The following values of density, Fermi velocity and density of states near the Fermi level were computed for 12 crystals that contain lutetium. All calculations were performed with PBEsol in VASP 6.6.1.

| crystal | density (g/cm³) | mean Fermi velocity (×10⁵ m/s) | DOS within 0.2 eV of the Fermi level (states/eV per atom) |
|---|---|---|---|
| Lu2BiAs (R-3m) | 10.41 | 7.0 | 0.193 |
| LuPd2Sb (Heusler) | 11.52 | 5.6 | 0.283 |
| LuTiN2 (P4/mmm) | 9.36 | 6.2 | 0.301 |
| LaLuPCl (R3m) | 6.90 | 5.0 | 0.402 |
| LuInPd2 (Heusler) | 11.51 | 7.4 | 0.458 |
| LuCd2Pt (P4/mmm) | 12.56 | 6.5 | 0.478 |
| LuPd (CsCl type) | 11.97 | 8.0 | 0.537 |
| LuYMgAl (F-43m) | 5.60 | 3.7 | 0.577 |
| LuTe (NiAs type) | 9.50 | 4.0 | 0.788 |
| BaLu2Zr (P-6m2) | 7.95 | 2.6 | 1.190 |
| LuY (R-3m) | 7.57 | 3.4 | 1.403 |
| SmLuTe2 (R-3m) | 8.37 | 1.1 | 2.195 |

- Of the crystals listed, LuCd2Pt has the highest density (12.56 g/cm³), while LuYMgAl has the lowest density (5.60 g/cm³).
- The density and the Fermi velocity are seen to rise together in most cases, so that crystals with a higher density tend to show a higher Fermi velocity.
- Exceptions do occur. For SmLuTe2, a density of 8.37 g/cm³ is found together with a Fermi velocity of 1.1 ×10⁵ m/s, and for LaLuPCl, a density of 6.90 g/cm³ together with a Fermi velocity of 5.0 ×10⁵ m/s. Thus SmLuTe2 has the higher density, but its Fermi velocity is lower.
- The 3 crystals that contain palladium have a mean density of 11.67 g/cm³, whereas the mean for the others is 8.69 g/cm³.